# Outward shift of the neighbours, defect formation energy and maximum shift of a host atom for a set of point defects in crystals that contain sulfur

Using UPET at the PET-MAD-S 1.6+D3(BJ) level, we obtained the outward shift of the neighbours, defect formation energy and maximum shift of a host atom of 16 point defects in crystals that contain sulfur, as listed below.

| crystal | crystal structure | defect | mean outward shift of neighbours (Å) | defect formation energy (eV) | max. shift of a host atom (Å) |
|---|---|---|---|---|---|
| GeSnSe3S | P3m1 | Se vacancy (site 3 of 3), cell of 23 atoms | 0.182 | 0.917 | 0.18 |
| Sb6Te4Se4S | Cm | Sb vacancy (site 1 of 4), cell of 29 atoms | 0.140 | 1.202 | 0.56 |
| Zr2TiSe4S2 | P3m1 | Se vacancy (site 2 of 4), cell of 35 atoms | 0.130 | 3.297 | 0.13 |
| ZnS | R3m | S-on-Zn antisite (site 5 of 5), cell of 30 atoms | 0.127 | 6.598 | 0.32 |
| SnS2 | – | Sn-on-S antisite, sheet, cell of 36 atoms | 0.124 | 1.452 | 0.63 |
| WMo3Se4S4 | P3m1 | Se-on-Mo antisite (next to 6 S), cell of 36 atoms | 0.109 | 5.828 | 0.14 |
| WMo3Se6S2 | P3m1 | Se vacancy (site 4 of 6), cell of 35 atoms | 0.085 | 2.841 | 0.09 |
| WMo3Se2S6 | Pmm2 | S-on-Mo antisite (next to 2 S and 4 Se), cell of 24 atoms | 0.061 | 5.483 | 0.13 |
| Mo4Te2Se3S3 | Pm | Mo vacancy (site 1 of 4), cell of 23 atoms | 0.054 | 5.100 | 0.51 |
| MoSeS | P-6m2 | Se-on-S antisite, cell of 24 atoms | 0.033 | 0.460 | 0.03 |
| MgSc2S4 | spinel | Sc-on-Mg antisite, cell of 28 atoms | 0.004 | -0.897 | 0.04 |
| Hg2SeS | P-4m2 | Hg-on-Se antisite, cell of 32 atoms | -0.035 | 1.599 | 0.92 |
| Zr2Sn2Se5S3 | Cm | Zr vacancy (next to 2 S and 4 Se), cell of 23 atoms | -0.151 | 7.395 | 1.23 |
| CdHgSeS | P3m1 | Cd vacancy, cell of 35 atoms | -0.168 | 3.203 | 0.32 |
| Al4SeS3 | P3m1 | S vacancy (site 1 of 3), cell of 31 atoms | -0.207 | 4.292 | 0.21 |
| ZnCd2HgS4 | P3m1 | S vacancy (next to 1 Cd and 3 Hg), cell of 31 atoms | -0.324 | 1.723 | 0.62 |

- The defect formation energy and the maximum shift of a host atom do not appear to be related in any systematic way here.
- Among the crystals listed, the largest maximum shift of a host atom is found for the Zr vacancy in Zr2Sn2Se5S3, at 1.23 Å, while the Se-on-S antisite in MoSeS has the smallest, at 0.03 Å.
- Separating the 3 crystals that contain tin from the rest gives mean maximum shifts of a host atom of 0.68 Å and 0.31 Å, respectively.

Only neutral defects are treated, and their energies correspond to atoms exchanged with the pure elements.